# Minimum direct gaps of crystals that contain silicon

Calculated minimum direct gaps are tabulated for 14 crystals that contain silicon. Calculations were done with PW91 in SIESTA. The crystal structures had been relaxed with a different method, PBEsol, before these calculations. The mean atomic mass is given by the chemical formula alone and was not calculated.

| crystal | structure | mean atomic mass (u) | minimum direct gap (eV) |
|---|---|---|---|
| Si3GeSn2 | Imm2 | 65.72 | 0.267 |
| ZrSi4C5 | R3m | 26.36 | 0.983 |
| TiSiC2 | P6_3mc | 24.99 | 1.000 |
| HfNiSi | half-Heusler | 88.42 | 1.158 |
| BaHg2Si2Se7 | Pc | 95.62 | 1.247 |
| SiGeSn4O8 | P3m1 | 50.25 | 1.426 |
| Si3PbC4 | Cm | 42.44 | 1.670 |
| SiGe3O8 | P2/m | 31.16 | 1.877 |
| SiC | P6_3mc | 20.05 | 3.150 |
| SiC | R3m | 20.05 | 3.208 |
| Si3Ge3N8 | Pm | 29.59 | 3.490 |
| Mg4SiGeO8 | P3m1 | 23.28 | 3.983 |
| SiO2 | P4_2/mnm | 20.03 | 5.306 |
| SiO2 | P3_221 | 20.03 | 6.111 |

SiO2 (P3_221) has the largest minimum direct gap in the table, at 6.111 eV. Si3GeSn2 has the smallest, at 0.267 eV. A tendency is seen: as the mean atomic mass rises, the minimum direct gap mostly falls. The trend is not followed by SiGeSn4O8 and ZrSi4C5. The mean atomic mass of SiGeSn4O8 is higher (50.25 u, against 26.36 u for ZrSi4C5), while the minimum direct gap of SiGeSn4O8, at 1.426 eV, is larger than the 0.983 eV of ZrSi4C5. The mean minimum direct gap is 3.741 eV for the 5 crystals that contain oxygen and 1.797 eV for all others.